### Band gap, ionisation energy and electron affinity calculated for sheets that contain oxygen

Calculations with PBE+D3, run in CP2K, gave the band gap, ionisation energy and electron affinity of 6 sheets that contain oxygen, which are listed in the table. The calculations started from crystal structures that had been relaxed with PBE+D3(BJ).

```
crystal           form  band gap (eV)  ionisation energy (eV)  electron affinity (eV)
CdBiClO2      2 layers           3.00                    7.02                    4.02
InClO     single layer           2.65                    7.73                    5.09
Hg2GeO4   single layer           2.46                    6.84                    4.38
BiIO          2 layers           1.64                    6.27                    4.63
ZnSn2O3       2 layers           1.56                    4.80                    3.24
SnO           4 layers           0.24                    4.18                    3.94
```

On the whole, the electron affinity was larger where the ionisation energy was higher, although the tendency was not strict. Comparing CdBiClO2 with BiIO went against the tendency: the ionisation energy of CdBiClO2 was higher (7.02 eV against 6.27 eV), yet its electron affinity was smaller (4.02 eV against 4.63 eV). In this set, the electron affinity was largest for InClO, with 5.09 eV, and smallest for ZnSn2O3, with 3.24 eV.